Table of calculated band gap and maximum zone-centre phonon frequency without LO shift: crystals of space group Cmc2_1

This table gives calculated values, not measured ones: the band gap and maximum zone-centre phonon frequency without LO shift of 13 crystals of space group Cmc2_1, obtained with r2SCAN in the unnamed code. The mean atomic mass column derives from the formula of each crystal, not from the calculations.

| crystal | mean atomic mass (u) | band gap (eV) | max. phonon at Γ, no LO shift (cm⁻¹) |
|---|---|---|---|
| MoP2 | 52.63 | 0.0 | 535.6 |
| WP2 | 81.93 | 0.0 | 545.1 |
| Ag2GeTe3 | 111.86 | 0.3 | 232.4 |
| Cd3TeSe2 | 103.80 | 1.1 | 184.0 |
| Sc3BN4 | 25.21 | 1.1 | 1046.6 |
| Cu2SiS3 | 41.89 | 1.5 | 553.5 |
| Ga3AsN2 | 52.02 | 1.8 | 606.0 |
| Ti2N2O | 27.95 | 2.4 | 879.4 |
| MgZn2S3 | 41.87 | 3.1 | 384.2 |
| Mg2AsN3 | 27.59 | 3.3 | 838.4 |
| Ge2N2O | 37.85 | 3.4 | 913.0 |
| MgZrTiO5 | 30.42 | 3.7 | 755.2 |
| ScTaO4 | 48.32 | 4.2 | 966.6 |

The table shows a tendency for the mean atomic mass to decrease as the maximum zone-centre phonon frequency without LO shift increases. ScTaO4 departs from this tendency: its maximum zone-centre phonon frequency without LO shift is higher than that of MgZrTiO5 (966.6 cm⁻¹ against 755.2 cm⁻¹), yet its mean atomic mass is higher (48.32 u against 30.42 u). Among the 5 crystals that contain nitrogen, the mean maximum zone-centre phonon frequency without LO shift is 856.7 cm⁻¹, against 519.6 cm⁻¹ for all other entries.